Results for point defects in crystals that contain niobium: calculated distance to the site's neighbours and maximum gap near the Fermi level

The 11 point defects in crystals that contain niobium considered here were each calculated with PBEsol, using Quantum ESPRESSO, and their distance to the site's neighbours and maximum gap near the Fermi level are collected in the table.

| crystal | crystal structure | defect | mean distance to neighbours (Å) | max. gap near the Fermi level (eV) |
|---|---|---|---|---|
| LiNbF6 | R-3 | Ta-doped, cell of 32 atoms | 1.909 | 5.46 |
| Na2TaNbO6 | R3 | Hf-doped, cell of 40 atoms | 2.073 | 4.21 |
| Li2TaNbO6 | R3 | Pb-doped, cell of 40 atoms | 2.501 | 2.09 |
| LiNbO3 | R3c | Zr-doped, cell of 40 atoms | 2.082 | 3.49 |
| LiNbS3 | R-3 | Cd-doped, cell of 30 atoms | 2.662 | 0.68 |
| LiNbO2 | P6_3/mmc | Si-doped, cell of 32 atoms | 2.572 | 1.20 |
| NbPO5 | P4/nmm | Ta-doped, cell of 28 atoms | 1.945 | 3.26 |
| NaNbO3 | R3c | 12.5% Zn | 2.261 | 2.36 |
| YNbO4 | C2/c | 6.25% N | 1.908 | 2.48 |
| Li3NbO4 | I-43m | S-doped, cell of 32 atoms | 2.392 | 3.11 |
| Ba2ScNbO6 | Fm-3m | 8.33% Cl | 2.388 | 2.46 |

An inverse relation between maximum gap near the Fermi level and distance to the site's neighbours is apparent. Crystals whose maximum gap near the Fermi level is larger generally have a smaller distance to the site's neighbours, though not in every case. One departure from the trend concerns Hf-doped Na2TaNbO6 and YNbO4 with 6.25% N. With 4.21 eV against 2.48 eV, Hf-doped Na2TaNbO6 has the larger maximum gap near the Fermi level, but its distance to the site's neighbours (2.073 Å) is larger than that of YNbO4 with 6.25% N (1.908 Å).